I used the unnamed code with HSE06 to calculate the formation energy and volume per atom of 13 crystals of two elements, and the table lists the results. The mean atomic mass follows directly from the formula and does not depend on the calculations.

```
crystal     structure  mean atomic mass (u)  formation energy (eV/atom)  volume per atom (Å³)
Mg2C     antifluorite                    20                       0.213                  13.2
TaMo        CsCl type                   138                      -0.209                  16.5
CuSn2        fluorite                   100                       0.067                  22.5
SnO2         fluorite                    50                      -1.379                  10.7
InSn        NiAs type                   117                       0.143                  29.1
AlP         NiAs type                    29                      -0.444                  15.9
InAu        NiAs type                   156                      -0.237                  22.6
Ga7In          I4/mmm                    75                       0.074                  19.6
YN           P6_3/mmc                    51                      -1.739                  17.0
Cd2Ge3           C2/m                    89                       0.319                  21.0
BaGe5          P6/mmm                    83                      -0.118                  22.7
RhSn2        fluorite                   113                      -0.542                  21.0
InCu5           P-62m                    72                      -0.022                  13.5
```

- Where one crystal has a larger volume per atom than another, its mean atomic mass is in most cases higher too.
- Compared with TaMo, BaGe5 has a larger volume per atom, 22.7 Å³ against 16.5 Å³. Its mean atomic mass, however, is lower: 83 u for BaGe5 and 138 u for TaMo.
- The volume per atom does not separate InAu and BaGe5 (22.6 Å³ against 22.7 Å³), but the mean atomic mass does, at 156 u and 83 u.
- At 29.1 Å³, the volume per atom of InSn is the largest in the set. The smallest volume per atom belongs to SnO2, with 10.7 Å³.